Ran 9 crystals of three elements in UPET 0.3.1 with PET-OMat-S. The table lists the resulting density and mean nearest-neighbour distance. Mean atomic mass here is a formula value, not an output of the runs.

| crystal | structure | density (g/cm³) | mean atomic mass (u) | mean nearest-neighbour distance (Å) |
|---|---|---|---|---|
| CaHF | P4/nmm | 2.42 | 20.0 | 2.38 |
| Ca3FeN3 | P6_3/m | 3.21 | 31.2 | 2.06 |
| LiPSe2 | C2/m | 3.77 | 49.0 | 2.40 |
| Fe2NiCu | P4/mmm | 8.43 | 58.5 | 2.51 |
| Ti3Co2Mo | Fmm2 | 6.90 | 59.6 | 2.51 |
| LuTaO4 | P2/c | 9.25 | 70.0 | 1.98 |
| Zn3SnSe4 | P4/mmm | 6.07 | 78.8 | 2.65 |
| Ce2BiO2 | I4/mmm | 8.12 | 104.2 | 2.58 |
| AgAu3Sb | P2/m | 12.72 | 164.1 | 2.81 |

Sorting by mean nearest-neighbour distance roughly sorts by mean atomic mass too. A larger mean nearest-neighbour distance mostly goes with a higher mean atomic mass. LiPSe2 is an exception with respect to LuTaO4. Its mean nearest-neighbour distance is larger (2.40 Å against 1.98 Å), but its mean atomic mass is lower (49.0 u against 70.0 u). AgAu3Sb has the largest mean nearest-neighbour distance in the table, 2.81 Å. LuTaO4 has the smallest, 1.98 Å.